### Calculated volume per atom and density of crystals of four elements

This table gives volume per atom and density for 11 crystals of four elements. Calculations done in SevenNet at the SevenNet-0 level. Not computed: mean atomic mass. It is fixed by the formula.

| crystal | structure | volume per atom (Å³) | density (g/cm³) | mean atomic mass (u) |
|---|---|---|---|---|
| TiSnPb2S6 | Pmm2 | 26.070 | 4.93 | 77.33 |
| Al2GaInP4 | R3m | 22.122 | 3.40 | 45.30 |
| BaCuAgO2 | C2/c | 18.354 | 6.17 | 68.15 |
| MgZn2Cd3O6 | Cm | 14.506 | 5.61 | 49.02 |
| Sr2TaRuO6 | P4/mmm | 13.167 | 6.98 | 55.33 |
| Sr2CoNiO5 | P4/mmm | 12.773 | 5.39 | 41.43 |
| ScGaInN3 | P3m1 | 11.546 | 6.51 | 45.25 |
| MgCuW2O8 | P2 | 11.428 | 7.07 | 48.63 |
| Mg3CdH6F2 | Amm2 | 11.383 | 2.79 | 19.11 |
| Li4H3ClO3 | P2_1/m | 11.375 | 1.52 | 10.38 |
| Sc6AlInN8 | C2/m | 11.312 | 4.80 | 32.72 |

Crystals with a larger volume per atom mostly have a higher mean atomic mass too. Not without exceptions. Al2GaInP4 and Sr2TaRuO6 go against this. Volume per atom: 22.122 Å³ for Al2GaInP4, 13.167 Å³ for Sr2TaRuO6. Mean atomic mass: 45.30 u for Al2GaInP4, 55.33 u for Sr2TaRuO6. So Al2GaInP4 has the larger volume per atom but the lower mean atomic mass. Another exception: Sr2CoNiO5 against MgCuW2O8. The volume per atom of Sr2CoNiO5 is larger, 12.773 Å³ against 11.428 Å³. Its mean atomic mass is still lower, 41.43 u against 48.63 u. Largest value of volume per atom is for TiSnPb2S6 (26.070 Å³). Smallest is for Sc6AlInN8 (11.312 Å³). Close in volume per atom, not in mean atomic mass. MgCuW2O8: 11.428 Å³ and 48.63 u. Mg3CdH6F2: 11.383 Å³ and 19.11 u.

A calculation like this does not prove a crystal can be made. Some entries here are paper crystals only.